Computed formation energy, density and volume per atom for crystals of three elements

I calculated the formation energy, density and volume per atom of 12 crystals of three elements with PBE in VASP and list the results in the table below. The mean atomic mass is taken from the formula of each crystal and does not come from the computations.

| crystal | structure | formation energy (eV/atom) | density (g/cm³) | mean atomic mass (u) | volume per atom (Å³) |
|---|---|---|---|---|---|
| CePtBi | half-Heusler | -0.9295 | 11.1 | 181.39 | 27.07 |
| Mn6NiIr | P-6m2 | -0.1024 | 10.7 | 72.57 | 11.24 |
| W3MoSi8 | C2/m | -0.3762 | 8.8 | 72.68 | 13.66 |
| AlCu6Sn | Pmm2 | -0.0791 | 8.0 | 65.87 | 13.60 |
| TiWO4 | Pc | -2.3256 | 8.0 | 49.28 | 10.29 |
| ScInAg2 | Heusler | -0.3131 | 7.9 | 93.88 | 19.67 |
| Zr2NbN3 | Cmmm | -1.5001 | 7.5 | 52.90 | 11.69 |
| Ag2IF | R-3m | -0.6072 | 7.3 | 90.41 | 20.61 |
| Ge3SnO8 | Immm | -1.5834 | 6.1 | 38.72 | 10.48 |
| La2CdS4 | I-42d | -1.6630 | 5.1 | 74.07 | 23.94 |
| Zr3Si3N8 | C2 | -1.1393 | 4.6 | 33.57 | 12.10 |
| TaNbS5 | Cmcm | -0.5156 | 3.0 | 62.02 | 34.46 |

- At the upper end of the volume per atom values lies TaNbS5 with 34.46 Å³. At the lower end lies TiWO4 with 10.29 Å³.
- Crystals with a larger volume per atom tend to have a higher mean atomic mass as well.
- Compare TaNbS5 and ScInAg2. The volume per atom of TaNbS5 is larger (34.46 Å³ against 19.67 Å³), but its mean atomic mass is lower (62.02 u against 93.88 u), contrary to the tendency.
- Zr3Si3N8 is a further exception: its volume per atom is larger than that of Mn6NiIr (12.10 Å³ against 11.24 Å³), yet its mean atomic mass is lower than that of Mn6NiIr (33.57 u against 72.57 u).